Calculated maximum atomic spin moment, density and mean nearest-neighbour distance of crystals of space group I4/mmm that contain nitrogen

Here you will find 6 crystals of space group I4/mmm that contain nitrogen, each with its maximum atomic spin moment, density and mean nearest-neighbour distance. None of these values are measured. They come from r2SCAN calculations run in VASP 6.6.1. Some of the crystals listed exist only on paper. Calculations like these do not show which of them can be made.

```
crystal     max. spin moment of an atom (μB)  density (g/cm³)  mean nearest-neighbour distance (Å)
Ca2NiN2                                1.073             3.61                                2.034
CrN                                    2.656             6.09                                2.072
HfTi5Cr2N8                             2.729             6.76                                2.076
Hf5TiCr2N8                             3.051            11.06                                2.159
Zr2VN3                                 2.039             6.70                                2.172
Zr4CrC2N3                              3.059             6.66                                2.201
```

Of the crystals listed, Zr4CrC2N3 has the largest maximum atomic spin moment (3.059 μB) and Ca2NiN2 the smallest (1.073 μB). As a rule, the maximum atomic spin moment is larger where the mean nearest-neighbour distance is larger. This is a tendency, not a strict law. Compare Zr2VN3 with HfTi5Cr2N8. Although Zr2VN3 has the larger mean nearest-neighbour distance (2.172 Å, against 2.076 Å), its maximum atomic spin moment of 2.039 μB is smaller than the 2.729 μB of HfTi5Cr2N8.